## Computed formation energy and Fermi velocity for a set of crystals that contain palladium

For 11 crystals that contain palladium, the formation energy and Fermi velocity were calculated with r2SCAN, using VASP. The table collects the results.

```
crystal     structure  formation energy (eV/atom)  mean Fermi velocity (×10⁵ m/s)
TiPd2Sn       Heusler                      -0.614                             3.7
Li2AlPd         F-43m                      -0.520                             9.0
InCuPd2       Heusler                      -0.416                             8.5
AuPd2Sn       Heusler                      -0.364                             9.9
MnCoPdPt         Pmmm                      -0.329                             4.4
TaPd           P4/mmm                      -0.278                             5.3
VPd            P4/mmm                      -0.195                             4.0
FePd3          P4/mmm                      -0.144                             5.3
CuAgPdSn         Pmmm                      -0.118                             9.4
PdPt           P4/mmm                      -0.032                             3.4
PdGe      zinc blende                       0.036                             9.5
```

No clear connection between the Fermi velocity and the formation energy appears among these crystals. The Fermi velocity ranges from 3.4 ×10⁵ m/s for PdPt to 9.9 ×10⁵ m/s for AuPd2Sn.